The table below gives the defect formation energy and outward shift of the neighbours of 16 bismuth vacancies, all calculated with r2SCAN in the unnamed plane-wave code.

```
crystal      crystal structure                                                defect  defect formation energy (eV)  mean outward shift of neighbours (Å)
GeBi2O5                 Cmc2_1                          Bi vacancy, cell of 31 atoms                           7.3                                   0.4
MoBiF6                     R-3                          Bi vacancy, cell of 31 atoms                           1.9                                   0.3
Bi3SbTe6                     –     Bi vacancy (site 3 of 3), sheet, cell of 19 atoms                           2.2                                   0.3
RuBi6O12                   R-3                          Bi vacancy, cell of 37 atoms                           4.7                                   0.2
LaNiBi            half-Heusler                          Bi vacancy, cell of 23 atoms                           3.6                                   0.2
Mg2BiO4                 spinel                          Bi vacancy, cell of 27 atoms                           7.4                                   0.2
KBiS2                     R-3m                          Bi vacancy, cell of 27 atoms                           4.8                                   0.2
Na3Bi                 P6_3/mmc                          Bi vacancy, cell of 23 atoms                           1.9                                   0.2
Bi2Sb2Te5Se                 Cm  Bi vacancy (next to 2 Se and 4 Te), cell of 29 atoms                           2.0                                   0.2
Bi2Se                    P-3m1            Bi vacancy (site 2 of 4), cell of 35 atoms                           1.1                                   0.2
NaTi2BiO6                   R3                          Bi vacancy, cell of 39 atoms                           5.6                                   0.1
YPdBi             half-Heusler                          Bi vacancy, cell of 23 atoms                           3.8                                   0.1
SrAgBiSe3               P2_1/m                          Bi vacancy, cell of 23 atoms                           3.3                                   0.0
BaSrBiCl                P4/mmm                          Bi vacancy, cell of 31 atoms                           2.9                                   0.0
PtBi2                     P31m            Bi vacancy (site 2 of 3), cell of 26 atoms                           1.1                                   0.0
Nb6BiSb                   Pm-3                          Bi vacancy, cell of 31 atoms                           4.3                                  -0.1
```

Sorting by outward shift of the neighbours does not sort the defect formation energy in any recognizable way. Of the crystals, 4 contain oxygen. Their mean defect formation energy is 6.2 eV, that of the others 2.7 eV.